Crystals that contain platinum: density, Fermi velocity and formation energy

Listed below are the density, Fermi velocity and formation energy of 12 crystals that contain platinum, as calculated with PBE in VASP. Mean atomic masses are derived from the formulas and do not come from the calculations.

```
crystal,density (g/cm³),mean atomic mass (u),mean Fermi velocity (×10⁵ m/s),formation energy (eV/atom)
PtRh (R-3m),16.674,149.00,4.06,0.003
PtWGe (I4mm),15.501,150.52,4.13,0.277
NiPt2Rh (P3m1),15.959,137.94,2.87,0.039
VNiPt (Imm2),12.832,101.57,3.46,-0.443
ZnPtSe2 (P-3m1),8.802,104.60,5.09,-0.177
Ti2NbPt (Heusler),9.924,95.93,2.70,-0.532
MnFePt2 (P4/mmm),14.347,125.24,4.41,-0.271
Pd3Pt (Cu3Au type),13.930,128.59,2.64,-0.020
FePt (P4/mmm),14.897,125.46,4.96,-0.232
Mn2PdPt (P4mm),11.980,102.84,2.48,-0.040
TiPt (R-3m),12.642,121.47,3.29,-0.573
NiPtSe2 (P-3m1),9.877,102.93,4.07,-0.144
```

As a tendency, formation energy and mean atomic mass rise together. Entries with a higher formation energy generally show a higher mean atomic mass. Against this tendency, Mn2PdPt has a higher formation energy than MnFePt2 (-0.040 eV/atom against -0.271 eV/atom) but a lower mean atomic mass (102.84 u against 125.24 u).

Likewise, VNiPt has a higher formation energy than TiPt (-0.443 eV/atom and -0.573 eV/atom, respectively), while its mean atomic mass is lower than that of TiPt (101.57 u against 121.47 u). The highest formation energy in the table belongs to PtWGe, at 0.277 eV/atom, and the lowest to TiPt, at -0.573 eV/atom.